### Mean nearest-neighbour distance and work function of films that contain hafnium

Here are 12 films that contain hafnium, each with its mean nearest-neighbour distance and work function. The numbers come from calculations with PBEsol, run in GPAW 26.7.0.

```
crystal,crystal structure,film,mean nearest-neighbour distance (Å),work function (eV)
Hf4ZnSn(010),C2/m,7.3 Å,2.8682,3.8
HfTa3Nb2(100),–,"10 Å, Hf at the surface",2.7779,3.7
Hf2Pd(110),I4/mmm,9.2 Å,2.7597,4.0
Hf3Ge2(100),P4/mbm,3.5 Å,2.7416,4.0
Hf2Ge(101),I4/mcm,6.2 Å,2.7313,3.5
HfIr3(111),–,"9 Å, Hf at the surface",2.7182,4.9
HfVGe(001),–,"7 Å, Ge at the surface",2.6440,3.3
Hf2W5Si5Ge3(001),–,"12 Å, Hf at the surface",2.5745,3.7
Hf3Co2Ge3(001),Cmcm,6.6 Å,2.4960,4.6
HfTiS4(010),Cmmm,12.6 Å,2.3901,6.1
ZrHf2WC4(010),C2/m,8.0 Å,2.1434,3.5
HfTiC(11-20),R3m,4.7 Å,2.0794,3.4
```

Sorting the crystals by work function does not sort them by mean nearest-neighbour distance in any recognisable way.